# Computed electron affinity and ionisation energy of films with (10-10) faces

The table lists 8 films with (10-10) faces. For each one it gives the electron affinity and ionisation energy. All values were calculated with PBEsol in SIESTA. The atom positions and cell shapes come from an earlier relaxation with PBE.

| crystal | crystal structure | film | electron affinity (eV) | ionisation energy (eV) |
|---|---|---|---|---|
| Sc4Al3Ga2N9(10-10) | – | 8 Å, Ga at the surface | 5.1 | 5.234 |
| ScAlN2(10-10) | R-3m | 4.4 Å | 3.3 | 3.345 |
| Sn2PbS3(10-10) | P-3m1 | 14.5 Å | 4.1 | 4.745 |
| NbGaC2(10-10) | P6_3mc | 11.9 Å | 3.1 | 3.415 |
| SiGe(10-10) | R-3m | 4.6 Å, H-capped | 3.1 | 5.051 |
| Rb2SnF6(10-10) | P-3m1 | 21.4 Å | 2.3 | 7.144 |
| SiC(10-10) | P6_3mc | 5.4 Å, H-capped | 2.0 | 5.115 |
| CdTe(10-10) | P3_221 | 13.3 Å | 3.3 | 4.381 |

Knowing the electron affinity of a crystal in this table tells you little about its ionisation energy. The ionisation energy ranges from 3.345 eV for ScAlN2(10-10) up to 7.144 eV for Rb2SnF6(10-10).